Each row of the table is one of 7 crystals that contain strontium. The columns hold minimum optical phonon frequency, volume per atom and maximum zone-centre phonon frequency without LO shift, and these were computed in SevenNet 0.13.0 with SevenNet-0.

```
crystal,structure,min. optical phonon at Γ (cm⁻¹),volume per atom (Å³),"max. phonon at Γ, no LO shift (cm⁻¹)"
SrCaV2O6,P4/mmm,51.57,11.68,562.83
SrZrN2,R-3m,72.69,14.87,571.93
SrHfGa2O6,Imm2,-181.42,11.58,685.09
Sr2I2O,Cmmm,21.40,31.57,331.76
Sr4IrSbO8,C2/m,61.62,15.03,577.76
BaSrZrSnO6,Pmmm,-76.84,14.69,742.26
BaSrI2F2,P2_1/m,20.06,35.52,320.97
```

Compare the columns for volume per atom and maximum zone-centre phonon frequency without LO shift. Where the volume per atom is larger, the maximum zone-centre phonon frequency without LO shift is mostly lower. Not every pair fits. Compare Sr4IrSbO8 (volume per atom 15.03 Å³, maximum zone-centre phonon frequency without LO shift 577.76 cm⁻¹) with SrCaV2O6 (volume per atom 11.68 Å³, maximum zone-centre phonon frequency without LO shift 562.83 cm⁻¹). The volume per atom is larger for Sr4IrSbO8, and yet the maximum zone-centre phonon frequency without LO shift is higher. The volume per atom is largest for BaSrI2F2 (35.52 Å³) and smallest for SrHfGa2O6 (11.58 Å³). Although SrZrN2 and BaSrZrSnO6 agree closely in volume per atom (14.87 Å³ against 14.69 Å³), they differ clearly in maximum zone-centre phonon frequency without LO shift. The values are 571.93 cm⁻¹ and 742.26 cm⁻¹. Read the negative entries with care. Each one marks an imaginary frequency, so the structure, as given, is not stable. It is worth remembering that some of these crystals exist only on paper. Calculations of this kind cannot show whether all of them can be made.